**Calculated volume per atom and shear modulus of crystals of three elements**

Below you will find 14 crystals of three elements, together with their volume per atom and shear modulus. These numbers were calculated using tblite 0.8.0 and GFN1-xTB. The mean atomic mass is included for comparison. It follows from the formula rather than from the calculations.

| crystal | structure | mean atomic mass (u) | volume per atom (Å³) | shear modulus (GPa) |
|---|---|---|---|---|
| Ga5SbAs4 | I-4m2 | 77 | 25.1 | 27.0 |
| Si4Ge3Sn | Fmm2 | 56 | 23.8 | 36.1 |
| Ga2InP3 | Imm2 | 58 | 23.4 | 35.6 |
| Ge9Sn2C | Cm | 75 | 22.5 | 32.1 |
| CdAg6Cl8 | Fm-3m | 70 | 22.5 | 11.8 |
| Al2GaAs3 | Imm2 | 58 | 22.4 | 28.6 |
| Al3As2P | C222_1 | 44 | 21.5 | 31.8 |
| Al5AsP4 | R3m | 33 | 21.5 | 36.0 |
| Al2AsP | F-43m | 40 | 21.4 | 33.4 |
| Al3AsP2 | Pmm2 | 36 | 21.4 | 35.1 |
| Al2AsP | Pmmm | 40 | 16.8 | 33.5 |
| VW3S8 | Pmm2 | 72 | 16.5 | 29.2 |
| Si5PbC6 | Cm | 35 | 12.1 | 117.4 |
| ScGa3O6 | R32 | 35 | 10.1 | 36.8 |

As a rule, crystals with a higher mean atomic mass have a lower shear modulus, though there are exceptions. Not every pair follows this. The shear modulus of Si4Ge3Sn (36.1 GPa) is higher than that of Al3AsP2 (35.1 GPa), even though Si4Ge3Sn has a higher mean atomic mass, 56 u against 36 u. Ga2InP3 and Al2AsP (F-43m) form another exception: Ga2InP3 has the higher mean atomic mass (58 u against 40 u), yet its shear modulus of 35.6 GPa is higher than that of Al2AsP (F-43m), which is 33.4 GPa. Of the crystals in the table, Si5PbC6 has the highest shear modulus, at 117.4 GPa, and CdAg6Cl8 has the lowest, at 11.8 GPa.